**Table of mean nearest-neighbour distance, density and formation energy for crystals that contain germanium**

The table lists the mean nearest-neighbour distance, density and formation energy of 14 crystals that contain germanium, calculated with PET-MAD-S 1.6 in UPET. The mean atomic mass requires no calculation of the crystal. It follows from the formula alone.

```
crystal      structure  mean nearest-neighbour distance (Å)  mean atomic mass (u)  density (g/cm³)  formation energy (eV/atom)
Ta2Si3Ge3C2        R3m                               2.1377                    69             6.89                       0.384
BeGeAs2            R3m                               2.3123                    58             4.81                      -0.188
Ru2Ge3           P-4c2                               2.4165                    84             9.11                      -0.317
SiGe3Sn            R3m                               2.4738                    73             4.92                       0.060
SiGeSn              Pm                               2.4756                    73             4.72                       0.093
PdIrGe        P6_3/mmc                               2.5630                   124            14.19                      -0.069
Ti8Si5Ge3         P2/m                               2.5988                    46             5.12                      -0.514
ZrTiSi3Ge         C222                               2.6162                    49             5.19                      -0.470
Zr3Ge4Sn          P3m1                               2.6407                    85             5.28                       0.002
YGeSbS4          I-4m2                               2.7201                    59             4.17                      -0.942
Mg4SiGe         P4/mmm                               2.7450                    33             2.57                      -0.283
Ge2Sn2Te3S          Cm                               2.7984                   100             5.79                      -0.182
GeSnTe2             Cm                               2.9049                   112             6.06                      -0.148
GeSn3Te4           R3m                               2.9653                   117             6.07                      -0.212
```

As a tendency, the density is higher in those crystals whose mean atomic mass is higher. Compare SiGeSn and ZrTiSi3Ge: the first has the higher mean atomic mass, 73 u against 49 u, but its density is lower, 4.72 g/cm³ against 5.19 g/cm³. In SiGeSn the atoms weigh more on average than in ZrTiSi3Ge, yet SiGeSn is less dense. The reason is the larger volume per atom, 25.72 Å³ as against 15.78 Å³. Zr3Ge4Sn and Ta2Si3Ge3C2 form a second exception: Zr3Ge4Sn has the higher mean atomic mass (85 u against 69 u), yet its density is lower (5.28 g/cm³ against 6.89 g/cm³). That Zr3Ge4Sn is less dense than Ta2Si3Ge3C2 although its atoms are heavier is explained by the space they occupy. Each atom of Zr3Ge4Sn takes 26.85 Å³, each atom of Ta2Si3Ge3C2 only 16.59 Å³. Of the crystals in the table, PdIrGe has the highest density, 14.19 g/cm³, and Mg4SiGe the lowest density, 2.57 g/cm³.